The table lists the density and volume per atom of 12 crystals that contain hafnium, calculated with PBE in the unnamed code. Mean atomic masses come from the chemical formulas, not from the calculations. Calculations of this kind do not show whether all of these crystals can be made, and some exist only on paper.

```
crystal	density (g/cm³)	volume per atom (Å³)	mean atomic mass (u)
HfTaNb2N4 (P-6m2)	11.4	10.97	75.2
Hf2TiN3 (I4/mmm)	11.1	11.18	74.5
Hf3NbO8 (P-4m2)	9.3	11.24	63.0
Zr4HfTiN6 (Cm)	8.0	11.68	56.3
HfTi4Ta3Si8 (Pmm2)	7.5	15.68	71.1
HfSnO4 (I4_1/amd)	7.5	13.35	60.2
ZrHfGe2O8 (I-4)	7.0	10.70	45.2
HfVSi4 (Amm2)	6.4	14.78	57.0
Sr2ZrHfO6 (P4mm)	6.2	14.48	54.1
HfGeSn4N8 (Pm)	6.1	16.39	59.9
HfTi2VSi4 (Pmmm)	6.0	15.02	54.7
HfNbAl6 (C2/m)	5.4	16.66	54.2
```

The largest volume per atom in the table belongs to HfNbAl6 (16.66 Å³), the smallest to ZrHfGe2O8 (10.70 Å³). On the whole, entries whose volume per atom is larger show a lower density. Hf3NbO8 runs against this trend: its volume per atom is larger than that of ZrHfGe2O8 (11.24 Å³ against 10.70 Å³), yet its density, at 9.3 g/cm³, is higher than the 7.0 g/cm³ of ZrHfGe2O8. Hf3NbO8 is the denser of the two even though it has the larger volume per atom. The reason is that its atoms are heavier on average, 63.0 u against 45.2 u for ZrHfGe2O8. Likewise, the density of HfTi4Ta3Si8 is higher than that of Sr2ZrHfO6 (7.5 g/cm³ against 6.2 g/cm³), even though HfTi4Ta3Si8 has the larger volume per atom, 15.68 Å³ compared with 14.48 Å³. The mean atomic mass of HfTi4Ta3Si8, 71.1 u, exceeds that of Sr2ZrHfO6, 54.1 u. This is why HfTi4Ta3Si8 is the denser crystal, even with a larger volume per atom. The 3 crystals that contain silicon have a mean volume per atom of 15.16 Å³, the others 12.96 Å³.